# Table of change in volume per atom and distance to the site's neighbours for point defects in crystals that contain oxygen

Here is what I got for 11 point defects in crystals that contain oxygen. The table lists their change in volume per atom and distance to the site's neighbours, all calculated with revPBE in SIESTA.

| crystal | crystal structure | defect | change in volume (%) | mean distance to neighbours (Å) |
|---|---|---|---|---|
| TaNbO5 | Pm | Zr-doped, cell of 28 atoms | 1.802 | 2.10 |
| IrO2 | P4_2/mnm | P-doped, cell of 24 atoms | 4.320 | 2.13 |
| MgZnO2 | P4/mmm | Cu-doped, −1.5% biaxial strain in the (001) plane, cell of 32 atoms | 0.530 | 2.15 |
| MgZn4O5 | R3m | 25% Ga | 2.929 | 2.03 |
| TiO2 | P4_2/mnm | F-doped, −1.2% biaxial strain in the (001) plane, cell of 24 atoms | 0.819 | 2.15 |
| HfWO5 | Pm | 10% N | 2.684 | 2.10 |
| ZrTiPb2O6 | P4mm | 8.33% Cl | 11.910 | 2.58 |
| BaZr2PbO6 | Pmm2 | 16.7% F | 2.638 | 2.30 |
| Ba2LaAg3O7 | Pmmm | 14.3% N | 0.341 | 2.03 |
| Mn3O4 | I4_1/amd | Cu-doped, cell of 28 atoms | -2.124 | 2.07 |
| ScSbO4 | I-4 | 6.25% F | -0.129 | 2.24 |

As far as I can tell, the distance to the site's neighbours doesn't follow the change in volume per atom here, in either direction. The change in volume per atom ranges from -2.124 % for Cu-doped Mn3O4 up to 11.910 % for ZrTiPb2O6 with 8.33% Cl.